Films with (11-20) faces: ionisation energy, minimum direct gap and mean nearest-neighbour distance

We calculated the ionisation energy, minimum direct gap and mean nearest-neighbour distance of 8 films with (11-20) faces with PBE, using VASP. The results are shown in the table below.

<table>
<tr><th>crystal</th><th>crystal structure</th><th>film</th><th>ionisation energy (eV)</th><th>minimum direct gap (eV)</th><th>mean nearest-neighbour distance (Å)</th></tr>
<tr><td>Ga2PN(11-20)</td><td>P3m1</td><td>3.6 Å</td><td>5.43</td><td>2.278</td><td>1.9598</td></tr>
<tr><td>MgSiN2(11-20)</td><td>R3m</td><td>7.7 Å</td><td>4.82</td><td>1.495</td><td>1.7777</td></tr>
<tr><td>Na3Ag2Cl5(11-20)</td><td>R-3m</td><td>6.1 Å</td><td>5.32</td><td>2.464</td><td>2.6254</td></tr>
<tr><td>Cd2AgAuSb2(11-20)</td><td>R3m</td><td>4.7 Å</td><td>4.83</td><td>1.230</td><td>2.7808</td></tr>
<tr><td>Mg3TeSeS(11-20)</td><td>P3m1</td><td>4.3 Å</td><td>6.14</td><td>3.094</td><td>2.4839</td></tr>
<tr><td>AlGa4As5(11-20)</td><td>R3m</td><td>6.1 Å</td><td>5.07</td><td>0.607</td><td>2.4753</td></tr>
<tr><td>ScInN2(11-20)</td><td>R-3m</td><td>9.9 Å</td><td>4.25</td><td>0.390</td><td>2.1714</td></tr>
<tr><td>Hg3TeSeS(11-20)</td><td>P3m1</td><td>4.5 Å</td><td>5.36</td><td>1.203</td><td>2.5999</td></tr>
</table>

The crystal with the highest ionisation energy is Mg3TeSeS(11-20) (6.14 eV), and the one with the lowest ionisation energy is ScInN2(11-20) (4.25 eV). Comparing any two crystals in the table, the one with the higher ionisation energy will usually have the larger minimum direct gap too. This is a general pattern rather than a rule without exceptions. We can see an exception when we compare AlGa4As5(11-20) with MgSiN2(11-20). AlGa4As5(11-20) has the higher ionisation energy (5.07 eV against 4.82 eV), and yet its minimum direct gap of 0.607 eV is smaller than the 1.495 eV of MgSiN2(11-20).